## Table of point defects in crystals that contain oxygen with their computed gap between filled and empty levels and defect formation energy

Each row is one of 7 point defects in crystals that contain oxygen, and the columns give the gap between filled and empty levels and defect formation energy. The numbers are calculated, using r2SCAN+rVV10 as implemented in VASP.

| crystal | crystal structure | defect | gap between filled and empty levels (eV) | defect formation energy (eV) |
|---|---|---|---|---|
| Hf2SiSnO8 | I-4m2 | Sn-on-Hf antisite (8-fold site), cell of 24 atoms | 3.353 | 6.7 |
| NiH2O2 | P-3m1 | O vacancy, cell of 44 atoms | 1.979 | 3.7 |
| CrClO | Pmmn | O interstitial, cell of 25 atoms | 1.531 | 0.6 |
| CdH2O2 | P-3m1 | H vacancy, cell of 29 atoms | 0.217 | 2.9 |
| MoO3 | P2_1/m | O vacancy (site 2 of 3), cell of 31 atoms | 0.155 | 4.9 |
| MgO | rock salt | Li interstitial, cell of 55 atoms | 0.000 | 5.9 |
| GeSnO2 | P4/nmm | Ge vacancy, cell of 31 atoms | 0.000 | 0.8 |

Sorting by gap between filled and empty levels tells you little about the defect formation energy. The two don't follow each other in any obvious way in this set.

Each defect is neutral, and its energy is given for atoms exchanged with the pure elements.